## Table of defect formation energy, outward shift of the neighbours and density of states near the Fermi level for point defects in crystals that contain cobalt

Below are the defect formation energy, outward shift of the neighbours and density of states near the Fermi level of 10 point defects in crystals that contain cobalt. All values were calculated with r2SCAN using the unnamed plane-wave code.

\begin{tabular}{lrrrrr}
\hline
crystal & crystal structure & defect & defect formation energy (eV) & mean outward shift of neighbours (Å) & DOS within 0.4 eV of the Fermi level (states/eV per atom) \\
\hline
KIn9Co2 & P6/mmm & In vacancy (10-fold site), cell of 23 atoms & 1.390 & 0.0 & 0.46 \\
TaCo3 & Cu3Au type & Co vacancy, cell of 31 atoms & 2.200 & 0.0 & 0.90 \\
CoNi3MoSi7 & R3m & Mo-on-Si antisite (site 7 of 7), cell of 36 atoms & 1.269 & 0.1 & 0.44 \\
TaNbCo6 & P-6m2 & Co vacancy (site 2 of 2), cell of 23 atoms & 1.867 & 0.0 & 0.96 \\
CeCo2Si2 & I4/mmm & Ce vacancy, cell of 24 atoms & 4.347 & 0.0 & 1.00 \\
CoNi3Si8 & R-3m & Si vacancy (site 1 of 4), cell of 35 atoms & 1.161 & 0.0 & 0.21 \\
Al6CoNiCu2 & P3m1 & Al vacancy (next to 6 Al, 4 Cu and 1 Ni), cell of 29 atoms & 2.485 & 0.0 & 0.31 \\
CoNiPtSi3 & R3m & Pt-on-Ni antisite, cell of 24 atoms & 0.011 & 0.1 & 0.45 \\
Ti3Co3SiGe2 & P-6 & Ge vacancy (next to 3 Co and 6 Ti), cell of 26 atoms & 3.092 & -0.2 & 0.61 \\
Co2NiSi6 & I4/mmm & Si vacancy (next to 4 Co), cell of 44 atoms & 2.505 & -0.1 & 0.24 \\
\hline
\end{tabular}

- Of the crystals in the table, the Ce vacancy in CeCo2Si2 has the highest defect formation energy, at 4.347 eV, and the Pt-on-Ni antisite in CoNiPtSi3 the lowest, at 0.011 eV.
- On the whole, the defect formation energy goes down as the outward shift of the neighbours goes up, although some crystals may not fit the trend.
- A case that breaks the pattern is the Ce vacancy in CeCo2Si2 next to the Si vacancy in Co2NiSi6. Its outward shift of the neighbours is larger, 0.0 Å compared with -0.1 Å, and still its defect formation energy is higher, 4.347 eV compared with 2.505 eV.
- Averaged over the 5 crystals that contain nickel, the defect formation energy is 1.486 eV. The other crystals average 2.579 eV.

All defects here are neutral. Their energies refer to atoms exchanged with the pure elements.